A table of crystals of two elements and their density of states near the Fermi level and Fermi velocity

VASP was used to compute the density of states near the Fermi level and Fermi velocity of 11 crystals of two elements with v2-sregTM. The table collects the results. The structures themselves were not relaxed here. That was done before, with r2SCAN. One column needs no calculation. The mean atomic mass comes straight from the formula.

```
crystal,DOS within 0.2 eV of the Fermi level (states/eV per atom),mean atomic mass (u),mean Fermi velocity (×10⁵ m/s)
YO (rock salt),0.405,52,8.4
In2Ir (antifluorite),0.497,141,8.2
VPt (Pmma),1.004,123,3.2
Pt3Rh (Cu3Au type),1.762,172,3.4
PdTe (NiAs type),0.493,117,5.7
NiPt (P4/mmm),1.052,127,3.9
Ga2Cu (P4/mmm),0.250,68,11.2
Nb3Cu (Cmmm),0.831,86,4.1
AlPt3 (Cu3Au type),0.677,153,3.8
Cu3Ag (C2/m),0.295,75,10.2
YSe (rock salt),0.505,84,8.3
```

In most cases, the crystal with the higher density of states near the Fermi level has the lower Fermi velocity. YSe and PdTe go against the trend. The density of states near the Fermi level is 0.505 states/eV per atom for YSe and 0.493 states/eV per atom for PdTe. But the Fermi velocity is 8.3 ×10⁵ m/s for YSe and 5.7 ×10⁵ m/s for PdTe, so it is higher for YSe.